**Surface energy and mean nearest-neighbour distance across films with (10-10) faces**

Below, 12 films with (10-10) faces are compared by their surface energy and mean nearest-neighbour distance. Every entry is a calculated result, obtained with PET-MAD-S 1.6 in UPET 0.3.1.

| crystal | crystal structure | film | surface energy (J/m²) | mean nearest-neighbour distance (Å) |
|---|---|---|---|---|
| AlAgO2(10-10) | R-3m | 4.2 Å | 2.5 | 1.9038 |
| LiMg2(10-10) | R32 | 7.9 Å | 0.7 | 3.0387 |
| ScAgGe(10-10) | P-62m | 19.7 Å | 1.5 | 2.6917 |
| Al5GaN6(10-10) | P31m | 4.7 Å | 2.5 | 1.8202 |
| TiTa2C3(10-10) | P-3m1 | 5.4 Å | 4.0 | 2.0062 |
| BP(10-10) | wurtzite | 8.3 Å | 1.7 | 1.9023 |
| HfTiC2(10-10) | R-3m | 5.5 Å | 4.1 | 2.0323 |
| SrMg2(10-10) | P6_3/mmc | 5.6 Å | 0.6 | 3.2319 |
| CdPbS2(10-10) | R-3m | 6.9 Å | 0.5 | 2.5886 |
| Rb2LiRhCl6(10-10) | P-3m1 | 6.0 Å | 0.2 | 2.5537 |
| PdTe2(10-10) | CdI2 type | 14.2 Å | 0.3 | 2.6826 |
| Pd2Si(10-10) | P-62m | 16.8 Å | 1.6 | 2.4382 |

Crystals with a larger mean nearest-neighbour distance tend to have a lower surface energy. The tendency does not hold for LiMg2(10-10) and Rb2LiRhCl6(10-10): LiMg2(10-10) has the larger mean nearest-neighbour distance, 3.0387 Å against 2.5537 Å, but a higher surface energy, 0.7 J/m² against 0.2 J/m². The tendency is broken once more by HfTiC2(10-10) in comparison with BP(10-10). Of the two, HfTiC2(10-10) shows the larger mean nearest-neighbour distance, 2.0323 Å as opposed to 1.9023 Å. Its surface energy of 4.1 J/m² is higher than that of BP(10-10), which is 1.7 J/m². The surface energy ranges from 0.2 J/m² for Rb2LiRhCl6(10-10) to 4.1 J/m² for HfTiC2(10-10).